## Maximum zone-centre phonon frequency without LO shift, formation energy and volume per atom of crystals that contain hafnium

Calculations with PBEsol in VASP 6.6.1 yielded the maximum zone-centre phonon frequency without LO shift, formation energy and volume per atom of 16 crystals that contain hafnium, which are listed below.

```
crystal                    max. phonon at Γ, no LO shift (cm⁻¹)  formation energy (eV/atom)  volume per atom (Å³)
Hf2GeO6 (P-3m1)                                           595.8                      −2.765                  10.1
HfSiO4 (I4_1/amd)                                        1016.9                      −3.321                  10.7
HfTi3O8 (Immm)                                            801.4                      −3.250                  10.8
Hf3SnO8 (P-43m)                                           713.1                      −3.153                  10.9
CaHfN2 (I4_1/amd)                                         558.3                      −1.657                  12.6
Ba3HfTi2O9 (P4/mmm)                                       704.1                      −3.297                  13.2
CaHfO3 (cubic perovskite)                                 639.7                      −3.350                  13.4
MgHfO3 (P4mm)                                             654.5                      −2.963                  13.4
SrCaHf2O6 (P4/mmm)                                        830.4                      −3.411                  13.6
HfWO5 (Pmn2_1)                                            971.7                      −2.702                  14.1
ZrHfSiC (P4/mmm)                                          476.7                      −0.435                  15.7
HfAlCu (half-Heusler)                                     296.0                      −0.257                  17.4
HfTiS4 (I4_1/amd)                                         491.7                      −1.216                  21.6
KLaHf2S6 (P4/mmm)                                         451.1                      −1.636                  23.5
ZrHfSi2Se8 (I-4m2)                                        462.6                      −0.746                  24.3
MgHfS3 (P4mm)                                             402.0                      −1.169                  24.7
```

In general, a higher maximum zone-centre phonon frequency without LO shift is accompanied by a lower formation energy. Not all crystals follow this pattern. The maximum zone-centre phonon frequency without LO shift is higher for HfWO5 (971.7 cm⁻¹) than for CaHfO3 (639.7 cm⁻¹), whereas the formation energy of HfWO5 (−2.702 eV/atom) is higher than that of CaHfO3 (−3.350 eV/atom).